The table lists the maximum zone-centre phonon frequency without LO shift, volume per atom and minimum optical phonon frequency of 11 crystals that contain germanium, calculated with PET-OMat-S in UPET. We obtain the mean atomic mass from the formula, not from the calculations.

```json
[
  {"crystal": "GaGeSnSb3Te8 (Pm)", "max. phonon at Γ, no LO shift (cm⁻¹)": 161.06, "volume per atom (Å³)": 30.90, "mean atomic mass (u)": 117.7, "min. optical phonon at Γ (cm⁻¹)": 16},
  {"crystal": "ZrPtGe2 (Pmn2_1)", "max. phonon at Γ, no LO shift (cm⁻¹)": 227.02, "volume per atom (Å³)": 18.09, "mean atomic mass (u)": 107.9, "min. optical phonon at Γ (cm⁻¹)": 58},
  {"crystal": "Cr3Fe3Ge2 (P-6m2)", "max. phonon at Γ, no LO shift (cm⁻¹)": 299.58, "volume per atom (Å³)": 12.13, "mean atomic mass (u)": 58.6, "min. optical phonon at Γ (cm⁻¹)": 94},
  {"crystal": "Pd2SiGe (Pmm2)", "max. phonon at Γ, no LO shift (cm⁻¹)": 306.42, "volume per atom (Å³)": 16.91, "mean atomic mass (u)": 78.4, "min. optical phonon at Γ (cm⁻¹)": 54},
  {"crystal": "Hf3Ti2Ge3 (P6_3/mcm)", "max. phonon at Γ, no LO shift (cm⁻¹)": 318.82, "volume per atom (Å³)": 17.76, "mean atomic mass (u)": 106.1, "min. optical phonon at Γ (cm⁻¹)": 74},
  {"crystal": "Ga2GeS4 (I-4m2)", "max. phonon at Γ, no LO shift (cm⁻¹)": 345.50, "volume per atom (Å³)": 19.71, "mean atomic mass (u)": 48.6, "min. optical phonon at Γ (cm⁻¹)": -170},
  {"crystal": "Ru4SiGe3 (R3)", "max. phonon at Γ, no LO shift (cm⁻¹)": 396.07, "volume per atom (Å³)": 14.30, "mean atomic mass (u)": 81.3, "min. optical phonon at Γ (cm⁻¹)": 114},
  {"crystal": "Si5Ge7 (P3m1)", "max. phonon at Γ, no LO shift (cm⁻¹)": 464.28, "volume per atom (Å³)": 22.27, "mean atomic mass (u)": 54.1, "min. optical phonon at Γ (cm⁻¹)": 45},
  {"crystal": "TiGeSnC (Pmm2)", "max. phonon at Γ, no LO shift (cm⁻¹)": 578.45, "volume per atom (Å³)": 19.79, "mean atomic mass (u)": 62.8, "min. optical phonon at Γ (cm⁻¹)": 48},
  {"crystal": "SiGePb2O8 (P-4m2)", "max. phonon at Γ, no LO shift (cm⁻¹)": 983.10, "volume per atom (Å³)": 26.21, "mean atomic mass (u)": 53.6, "min. optical phonon at Γ (cm⁻¹)": -172},
  {"crystal": "GeSnC14 (P-42m)", "max. phonon at Γ, no LO shift (cm⁻¹)": 1163.46, "volume per atom (Å³)": 7.65, "mean atomic mass (u)": 22.5, "min. optical phonon at Γ (cm⁻¹)": 200}
]
```

Crystals with a higher minimum optical phonon frequency mostly have a smaller volume per atom. Si5Ge7 breaks the pattern relative to Ga2GeS4. Its minimum optical phonon frequency is higher (45 cm⁻¹ against −170 cm⁻¹), and still its volume per atom is larger (22.27 Å³ against 19.71 Å³).

Some frequencies in the table carry a minus sign. The sign stands for an imaginary frequency, and an imaginary frequency means that this form of the structure is not stable. These results say nothing about whether every crystal here can actually be made. Some are known only from calculations.